# Densities of states near the Fermi level of crystals that contain titanium

This table holds calculated densities of states near the Fermi level of 11 crystals that contain titanium. Method: WC, program: GPAW 26.7.0. Atomic positions and cells were first relaxed with r2SCAN. Unlike the other columns, mean atomic mass needs no calculation beyond the formula.

| crystal | mean atomic mass (u) | DOS within 0.2 eV of the Fermi level (states/eV per atom) |
|---|---|---|
| TiCo3Ru3Mo (P4mm) | 78.0 | 1.17 |
| ZrHf2TiSi4 (Pm) | 76.1 | 0.27 |
| TiIrSi2 (P2_1/m) | 74.1 | 0.54 |
| TiTaMoSi6 (P2) | 54.8 | 0.33 |
| Ti3SbO2 (P-3m1) | 49.6 | 0.83 |
| ZrTiV2Si4 (Pm) | 44.2 | 0.68 |
| Ti3AsO2 (P-3m1) | 41.8 | 0.82 |
| ZrTi2N3 (P-3m1) | 38.2 | 0.37 |
| Ti3PO2 (P-3m1) | 34.4 | 0.73 |
| Ti2CrN3 (P-3m1) | 31.6 | 0.49 |
| Ti3NO2 (P-3m1) | 31.6 | 0.54 |

TiCo3Ru3Mo has the highest density of states near the Fermi level in the table, 1.17 states/eV per atom, and ZrHf2TiSi4 the lowest, 0.27 states/eV per atom. The mean atomic mass does not follow the density of states near the Fermi level in any clear way here. Going down the group, the density of states near the Fermi level increases at every step: Ti3NO2 0.54 states/eV per atom, Ti3PO2 0.73 states/eV per atom, Ti3AsO2 0.82 states/eV per atom, Ti3SbO2 0.83 states/eV per atom. 4 crystals here contain silicon. Their density of states near the Fermi level averages 0.46 states/eV per atom, against 0.71 states/eV per atom for the others.